For 16 films with (110) faces, I calculated the ionisation energy and band gap with PBEsol in SIESTA, and the results are in the table below. The crystal structures were relaxed with PBE before these calculations.

| crystal | crystal structure | film | ionisation energy (eV) | band gap (eV) |
|---|---|---|---|---|
| In2Si2O7(110) | C2/m | 10.5 Å | 7.2 | 1.9 |
| Al2O3(110) | C2/m | 8.6 Å | 6.6 | 3.1 |
| SiO2(110) | C222_1 | 13.2 Å | 6.6 | 1.4 |
| GaN(110) | zinc blende | 4.8 Å | 5.5 | 1.2 |
| GaP(110) | zinc blende | 15.6 Å | 5.2 | 1.1 |
| Ba2ZnMoO6(110) | Fm-3m | 8.7 Å | 5.2 | 1.6 |
| MgGeP2(110) | I-42d | 6.2 Å | 5.1 | 0.5 |
| CsTlICl(110) | P4mm | 7.0 Å | 5.0 | 3.4 |
| GaAs(110) | zinc blende | 16.3 Å | 4.9 | 0.7 |
| TlAs(110) | zinc blende | 6.7 Å | 4.7 | 0.3 |
| RuOsAs4(110) | P2/m | 5.3 Å | 4.6 | 0.1 |
| GeSn(110) | zinc blende | 8.8 Å, H-capped | 4.5 | 0.6 |
| Sc3In2N5(110) | I4/mmm | 9.2 Å | 4.1 | 0.6 |
| ScAlN2(110) | P4/mmm | 4.3 Å | 3.6 | 1.2 |
| TiC(110) | zinc blende | 10.0 Å | 3.2 | 0.2 |
| CsNaAu2(110) | P4/mmm | 5.6 Å | 3.1 | 0.3 |

Of all the crystals here, In2Si2O7(110) has the highest ionisation energy (7.2 eV) and CsNaAu2(110) the lowest (3.1 eV). Broadly speaking, a crystal with a larger band gap also has a higher ionisation energy, but the pattern is not strict.

Against this, ScAlN2(110) has a larger band gap than MgGeP2(110) (1.2 eV against 0.5 eV), while its ionisation energy is lower: 3.6 eV against 5.1 eV. The 4 crystals that contain oxygen have a mean ionisation energy of 6.4 eV, and the others one of 4.5 eV.